### Point defects in crystals that contain sodium: maximum gap near the Fermi level and maximum atomic spin moment

The table below lists the maximum gap near the Fermi level and maximum atomic spin moment of 16 point defects in crystals that contain sodium, all calculated with PBE in GPAW. These calculations start from crystal structures that had been relaxed with another method, namely PBEsol.

```
crystal,crystal structure,defect,max. gap near the Fermi level (eV),max. spin moment of an atom (μB)
Na2PS3,C2/m,"P interstitial, cell of 37 atoms",0.994,0.247
NaNO3,R-3c,"Ge-doped, cell of 30 atoms",2.935,0.132
NaHO,P2_1/m,"H vacancy, cell of 23 atoms",2.773,0.458
Na2Cd3S4,P-43m,"Pt-doped, cell of 36 atoms",0.468,0.511
K3Na3B2S6,P-1,"Sb-doped, cell of 28 atoms",1.147,0.272
NaLiY2O4,P2_1,"Na-on-Y antisite (site 2 of 2), cell of 32 atoms",4.430,0.124
Na3SbSe4,I-43m,"As-doped, cell of 32 atoms",0.451,0.245
NaH,rock salt,"H vacancy, cell of 31 atoms",2.028,0.020
Na3ClO,Pm-3m,25% P,1.152,0.291
KNa4Cl5,Immm,"H interstitial, cell of 31 atoms",2.092,0.226
NaScO2,R-3m,"Zn-doped, +4.5% biaxial strain in the (0001) plane, cell of 28 atoms",2.463,0.324
NaI,rock salt,12.5% Te,2.940,0.318
NaClO4,Cmcm,"Cl vacancy, cell of 35 atoms",2.449,0.502
Na2Zn2S3,P2_1/c,"Pb-doped, cell of 28 atoms",1.927,0.192
KNaI2,R-3m,"Te-doped, cell of 28 atoms",2.798,0.324
NaAl3H6Se2O14,R-3m,"H vacancy, cell of 25 atoms",2.727,0.433
```

Sorting the table by maximum atomic spin moment does not put the maximum gap near the Fermi level into any recognisable order. Two crystals can share nearly the same maximum atomic spin moment and still differ in maximum gap near the Fermi level: Pt-doped Na2Cd3S4 has 0.511 μB and 0.468 eV, while the Cl vacancy in NaClO4 has 0.502 μB and 2.449 eV. The largest maximum atomic spin moment in this table is that of Pt-doped Na2Cd3S4, 0.511 μB, while the smallest is that of the H vacancy in NaH, 0.020 μB.